# Crystals that contain cobalt: degree of spin polarisation near the Fermi level and maximum atomic spin moment

We calculated the degree of spin polarisation near the Fermi level and maximum atomic spin moment of 19 crystals that contain cobalt with AM05, using VASP. The results are shown in the table below. The atomic positions and cell shapes come from an earlier relaxation with PBEsol. The column with the mean atomic mass is different from the others, because it depends only on the formula and not on any calculation.

<table>
<tr><th>crystal</th><th>mean atomic mass (u)</th><th>degree of spin polarisation (%)</th><th>max. spin moment of an atom (μB)</th></tr>
<tr><td>MnFeCo3Pd3 (P2/m)</td><td>75.86</td><td>54.26</td><td>3.4</td></tr>
<tr><td>K3CoF6 (Fm-3m)</td><td>29.02</td><td>99.97</td><td>3.1</td></tr>
<tr><td>Fe4CoPd5 (P4/mmm)</td><td>81.44</td><td>63.42</td><td>2.9</td></tr>
<tr><td>FeCoNi2 (Pmma)</td><td>58.04</td><td>54.90</td><td>2.7</td></tr>
<tr><td>Co3Pt2 (P-3m1)</td><td>113.39</td><td>38.54</td><td>1.8</td></tr>
<tr><td>CoRh (Amm2)</td><td>80.92</td><td>13.82</td><td>1.7</td></tr>
<tr><td>Co7Cu (C2/m)</td><td>59.51</td><td>73.00</td><td>1.6</td></tr>
<tr><td>CoNi2Cu2 (R3m)</td><td>60.68</td><td>53.08</td><td>1.6</td></tr>
<tr><td>Co3Ag3Sn2 (P4mm)</td><td>92.23</td><td>63.35</td><td>1.6</td></tr>
<tr><td>MnCoB2 (I-4m2)</td><td>33.87</td><td>36.04</td><td>1.5</td></tr>
<tr><td>FeCoB2 (I-4m2)</td><td>34.10</td><td>44.36</td><td>1.5</td></tr>
<tr><td>CoIrW (Imma)</td><td>145.00</td><td>31.91</td><td>0.8</td></tr>
<tr><td>CoPdB (Ima2)</td><td>58.72</td><td>42.62</td><td>0.6</td></tr>
<tr><td>TaCoIr (Imma)</td><td>144.03</td><td>17.07</td><td>0.6</td></tr>
<tr><td>Co3SiGe (Cmcm)</td><td>55.50</td><td>14.56</td><td>0.6</td></tr>
<tr><td>La2ZrCoO6 (P4/mmm)</td><td>52.40</td><td>20.84</td><td>0.4</td></tr>
<tr><td>Al4CoNi3 (Im-3m)</td><td>42.87</td><td>15.71</td><td>0.4</td></tr>
<tr><td>HfCo2 (cubic Laves)</td><td>98.79</td><td>4.06</td><td>0.3</td></tr>
<tr><td>Co3Ge2S2 (R-3m)</td><td>55.17</td><td>3.10</td><td>0.0</td></tr>
</table>

There is a tendency in the table: where the maximum atomic spin moment is larger, the degree of spin polarisation near the Fermi level is usually higher as well. It is a tendency, not a strict law, so some crystals may not follow it. CoRh does not follow this pattern. Its maximum atomic spin moment of 1.7 μB is larger than the 0.6 μB of CoPdB, yet its degree of spin polarisation near the Fermi level, 13.82 %, is lower than that of CoPdB (42.62 %).

We find another exception in MnFeCo3Pd3 and Co7Cu. Although the maximum atomic spin moment is larger for MnFeCo3Pd3 (3.4 μB) than for Co7Cu (1.6 μB), the degree of spin polarisation near the Fermi level of MnFeCo3Pd3, 54.26 %, is lower than that of Co7Cu, which is 73.00 %. Among these crystals, the degree of spin polarisation near the Fermi level is highest for K3CoF6, where it reaches 99.97 %. It is lowest for Co3Ge2S2, at 3.10 %.